## Crystals of space group Cmmm that contain nitrogen: mean nearest-neighbour distance, maximum atomic spin moment and density

For 8 crystals of space group Cmmm that contain nitrogen we computed the mean nearest-neighbour distance, maximum atomic spin moment and density at the PBE level in VASP. The results are given in the following table. We list the mean atomic mass for reference. It is taken from the formula rather than computed.

```
crystal  mean atomic mass (u)  mean nearest-neighbour distance (Å)  max. spin moment of an atom (μB)  density (g/cm³)
VBiN2F2                 54.32                                 2.00                               1.1              6.3
Mn2Cd2N                 69.74                                 2.23                               3.0              7.5
HfCrN                   81.50                                 2.05                               0.8             10.8
Mn2Hg2N                105.01                                 2.34                               4.0              9.7
Mn2Co2N                 48.35                                 1.91                               2.5              7.7
Mn2Zn2N                 50.93                                 2.15                               3.6              6.4
Mn2Fe2N                 47.11                                 1.90                               2.3              7.3
Cd2Co2N                 71.34                                 2.16                               0.7              8.5
```

- Of all the crystals listed, Mn2Hg2N has the largest mean nearest-neighbour distance at 2.34 Å, while Mn2Fe2N has the smallest at 1.90 Å.
- The mean nearest-neighbour distance and the mean atomic mass mostly move together here. A crystal with a larger mean nearest-neighbour distance usually also has a higher mean atomic mass.
- For Mn2Cd2N against HfCrN it works the other way: the larger mean nearest-neighbour distance belongs to Mn2Cd2N (2.23 Å against 2.05 Å), but the mean atomic mass of Mn2Cd2N is lower (69.74 u against 81.50 u).
- The series Mn2Zn2N 2.15 Å, Mn2Cd2N 2.23 Å, Mn2Hg2N 2.34 Å differs in one element only, taken further down the same group each time. The mean nearest-neighbour distance goes up at each step.